Computed bulk modulus, estimated Vickers hardness, density and minimum optical phonon frequency for a set of crystals of space group I-4m2

Listed below are 16 crystals of space group I-4m2 and their bulk modulus, estimated Vickers hardness, density and minimum optical phonon frequency, each computed in UPET with PET-OMat-S.

```
crystal     bulk modulus (GPa)  estimated Vickers hardness (GPa)  density (g/cm³)  min. optical phonon at Γ (cm⁻¹)
GaIn2Sb3                    37                               2.9            5.362                            35.87
In2BSb2As                   54                               3.7            5.605                            43.05
In5As2P3                    54                               4.4            4.897                            46.34
AlIn2Sb2P                   48                               3.7            4.760                            46.36
Ga2InSbAs2                  49                               4.4            5.237                            54.13
Al2InAs2P                   64                               5.3            3.970                            64.47
Al2Ga2InP5                  75                               6.6            3.511                            66.03
Al2InSbP2                   61                               5.0            3.817                            67.95
AlB2Sb2P                    85                               6.1            4.681                            72.20
AlGa2As2N                   82                               7.0            4.793                            76.67
Al5As2N3                   119                               7.5            3.683                            78.41
Ga2BAsP2                    90                               8.2            4.345                            78.76
Al5In2N7                   168                              14.1            4.564                            84.04
Ga2BP3                      99                               9.6            3.850                            97.15
Al3P2N                     105                               9.1            2.589                           127.41
GaB2PN2                    192                              22.9            4.272                           216.89
```

In general, the bulk modulus is higher where the estimated Vickers hardness is higher. A counterexample is Ga2BP3, whose estimated Vickers hardness (9.6 GPa) is higher than that of Al5As2N3 (7.5 GPa) but whose bulk modulus (99 GPa) is lower than the value for Al5As2N3 (119 GPa). Of the crystals listed, GaB2PN2 has the highest bulk modulus, 192 GPa, and GaIn2Sb3 has the lowest bulk modulus, 37 GPa. A mean bulk modulus of 133 GPa is obtained for the 5 crystals that contain nitrogen, compared with 65 GPa for the others.